### Band gaps of crystals of space group Cmcm

I ran MS2 calculations in GPAW for 16 crystals of space group Cmcm, and the table collects their band gaps. I used structures that had already been relaxed with PBEsol. The mean atomic mass column comes from the chemical formula alone.

```
crystal   band gap (eV)  mean atomic mass (u)
AgAuTe            0.000                144.15
AgAuSe            0.000                127.94
InI               0.934                120.86
AgAuS             0.496                112.30
HfGe2             0.000                107.92
InBr              0.725                 97.36
ZnTe              0.000                 96.49
MnTe              0.000                 91.27
ZrGe2             0.000                 78.83
ZrCu              0.000                 77.39
InCl              0.764                 75.13
CsLi2Cl3          6.334                 42.19
VInO4             3.446                 38.29
InPO4             2.977                 34.96
Li4GeO4           4.633                 18.27
Li4SiO4           5.823                 13.32
```

Mean band gap: 5.597 eV for the 3 crystals that contain lithium, 0.719 eV for all others. As a rule, the higher the mean atomic mass, the smaller the band gap, although the trend is not strict. InI does not fit the trend. Compared with ZrCu, its mean atomic mass is higher (120.86 u against 77.39 u), while its band gap is larger (0.934 eV against 0.000 eV). A further case is AgAuS compared with MnTe. Its mean atomic mass is higher (112.30 u versus 91.27 u), and still the band gap comes out larger for AgAuS, at 0.496 eV against 0.000 eV for MnTe.